### Crystals of space group P2_1 that contain germanium, band gaps

Here are 6 crystals of space group P2_1 that contain germanium. Their band gaps were calculated with mBJ in VASP. The crystal structures used here were relaxed with PBEsol first. The mean atomic mass needs no calculation, just the formula.

| crystal | mean atomic mass (u) | band gap (eV) |
|---|---|---|
| GeCO4 | 24.8 | 5.9 |
| SiGeN2O | 28.9 | 5.4 |
| TiGeN2O | 32.9 | 3.4 |
| SiGeAs2O | 53.3 | 1.2 |
| Co2GeSeS2 | 55.6 | 0.3 |
| Ru2SiGe | 75.7 | 0.2 |

GeCO4 has the largest band gap (5.9 eV), Ru2SiGe the smallest (0.2 eV). Ranking by the mean atomic mass gives the band gap ranking backwards, for every crystal.